For 9 crystals of space group P4/mmm that contain oxygen, the density, elastic constant C12 and Debye temperature were computed at the rigid-ion Morse level with LAMMPS. The results are collected in the table.

```
crystal      density (g/cm³)  C12 (GPa)  elastic Debye temperature (K)
Mg2ZrTiO6              3.719     147.71                            711
SrZrAl2O6              5.367     212.35                            618
Sr3Ti2SnO9             5.481     109.05                            596
BaSrTi2O6              5.558     130.97                            577
Ba3Ti2SnO9             6.442     115.42                            525
BaSr2Ge3O9             6.501     161.27                            587
Nd2TiZnO6              6.707      92.19                            509
Ba4CaSn5O15            6.838      97.38                            502
Ba2GeSnO6              7.153     116.80                            516
```

Of all entries, the density is highest for Ba2GeSnO6 (7.153 g/cm³) and lowest for Mg2ZrTiO6 (3.719 g/cm³). Crystals with a higher density tend to have a lower Debye temperature. An exception is formed by BaSr2Ge3O9 and BaSrTi2O6: the density of BaSr2Ge3O9 (6.501 g/cm³) is higher than that of BaSrTi2O6 (5.558 g/cm³), yet its Debye temperature (587 K) is higher than that of BaSrTi2O6 (577 K). When the 5 crystals that contain barium are taken separately, their mean density is 6.498 g/cm³, against 5.319 g/cm³ for all others.